## Density of states near the Fermi level, density, volume per atom and formation energy of crystals that contain tungsten: Calculated Values

For 8 crystals that contain tungsten, the density of states near the Fermi level, density, volume per atom and formation energy were calculated with PBEsol using VASP 6.6.1, and the table gives the results.

| crystal | structure | DOS within 0.2 eV of the Fermi level (states/eV per atom) | density (g/cm³) | volume per atom (Å³) | formation energy (eV/atom) |
|---|---|---|---|---|---|
| ZrTi2WSi4 | Pmmm | 0.620 | 6.689 | 15.0 | −0.426 |
| NbW3CN3 | P3m1 | 0.383 | 14.050 | 10.3 | −0.501 |
| RhWS2O2 | Cmmm | 0.521 | 7.543 | 14.0 | −0.890 |
| TaW5 | Cmmm | 0.392 | 19.052 | 16.0 | −0.041 |
| V2W2CN3 | Pmm2 | 0.293 | 11.571 | 9.4 | −0.667 |
| NbWSi4 | F222 | 0.441 | 7.748 | 13.9 | −0.469 |
| ZrWSiC | R3m | 0.405 | 9.172 | 14.3 | −0.375 |
| VW3N5 | Cm | 0.445 | 12.175 | 10.2 | −0.598 |

ZrTi2WSi4 has the highest density of states near the Fermi level, 0.620 states/eV per atom, while V2W2CN3 has the lowest, 0.293 states/eV per atom. Crystals with a higher density of states near the Fermi level mostly have a lower density.

Compare TaW5 with V2W2CN3: the density of states near the Fermi level is 0.392 states/eV per atom against 0.293 states/eV per atom, while the density is 19.052 g/cm³ against 11.571 g/cm³, so TaW5 has the higher density despite the higher density of states near the Fermi level. The comparison of VW3N5 with ZrWSiC gives one more exception. Although VW3N5 has the higher density of states near the Fermi level (0.445 states/eV per atom against 0.405 states/eV per atom), its density is higher than that of ZrWSiC (12.175 g/cm³ against 9.172 g/cm³). For the rest of the table the mean density of states near the Fermi level is 0.484 states/eV per atom, compared with 0.360 states/eV per atom for the 3 crystals that contain carbon.